The table lists the formation energies of 8 crystals that contain sulfur, as calculated with PBE+D3(BJ) in ABINIT 10.8.3. No calculation is required for the mean atomic mass, which is determined by the formula.

| crystal | structure | formation energy (eV/atom) | mean atomic mass (u) |
|---|---|---|---|
| GaS | R-3m | -0.729 | 50.89 |
| Ga2SeS | P-6m2 | -0.637 | 62.62 |
| SiSnS4 | P2/m | -0.569 | 45.84 |
| In3Se2S | Cm | -0.509 | 89.08 |
| Sn3Se4S2 | C2/m | -0.421 | 81.79 |
| Ge2SeS3 | P3m1 | -0.296 | 53.40 |
| Ga2In2Te3S | R3m | -0.283 | 97.99 |
| Sb4Te2Se3S | Pm | -0.247 | 101.12 |

Where the mean atomic mass is higher, the formation energy is, as a rule, higher too. An exception is formed by In3Se2S and Ge2SeS3: the mean atomic mass of In3Se2S (89.08 u) is higher than that of Ge2SeS3 (53.40 u), yet its formation energy (-0.509 eV/atom) is lower than that of Ge2SeS3 (-0.296 eV/atom). Of all entries, the formation energy is highest for Sb4Te2Se3S (-0.247 eV/atom) and lowest for GaS (-0.729 eV/atom).